## Crystals of the Cu3Au type compared by densities of states near the Fermi level

The table below lists the densities of states near the Fermi level of 16 crystals of the Cu3Au type, calculated with r2SCAN in VASP. All structures were first relaxed with PBE, and the properties were then calculated on those geometries. The column of mean atomic masses is derived from the formulas and is independent of the calculations.

| crystal | mean atomic mass (u) | DOS within 0.2 eV of the Fermi level (states/eV per atom) |
|---|---|---|
| Ni3Pd | 70.62 | 1.31 |
| AgPb3 | 182.37 | 0.57 |
| AlCo3 | 50.95 | 0.55 |
| VPt3 | 159.05 | 0.92 |
| YIn3 | 108.34 | 0.44 |
| NiW3 | 152.55 | 0.75 |
| Co3Ag | 71.17 | 0.68 |
| FePt3 | 160.27 | 0.74 |
| FeNi3 | 57.98 | 0.60 |
| FePd3 | 93.78 | 0.62 |
| Li3Fe | 19.17 | 0.49 |
| Zr3Al | 75.16 | 0.69 |
| Cu3Pt | 96.43 | 0.39 |
| LiPd3 | 81.55 | 0.95 |
| AgBi3 | 183.70 | 0.75 |
| Ag3Pt | 129.67 | 0.29 |

The mean atomic mass and the density of states near the Fermi level show no clear relation in this table. Although Ni3Pd and Co3Ag are almost equal in mean atomic mass (70.62 u and 71.17 u), they differ markedly in density of states near the Fermi level (1.31 states/eV per atom and 0.68 states/eV per atom).